VASP calculations with rSCAN gave the formation energy, minimum direct gap and lattice parameter a of the 6 crystals of space group P-6m2 tabulated below.

```
crystal    formation energy (eV/atom)  minimum direct gap (eV)  a (Å)
Sc2GaInO6                       -2.85                      3.1   3.41
GaInBi2O6                       -1.57                      2.3   3.66
KSr2AsI2                        -1.65                      1.4   4.56
NaSr2AsI2                       -1.58                      1.3   4.49
RbSr2AsI2                       -1.64                      1.2   4.58
CsSr2AsI2                       -1.64                      0.8   4.61
```

The minimum direct gap mostly falls as the lattice parameter a rises, being smaller in crystals whose lattice parameter a is larger. KSr2AsI2 and NaSr2AsI2 run against the tendency. KSr2AsI2 has the larger lattice parameter a, 4.56 Å against 4.49 Å, yet the larger minimum direct gap, 1.4 eV against 1.3 eV. The minimum direct gap is largest for Sc2GaInO6 and smallest for CsSr2AsI2, at 3.1 eV and 0.8 eV.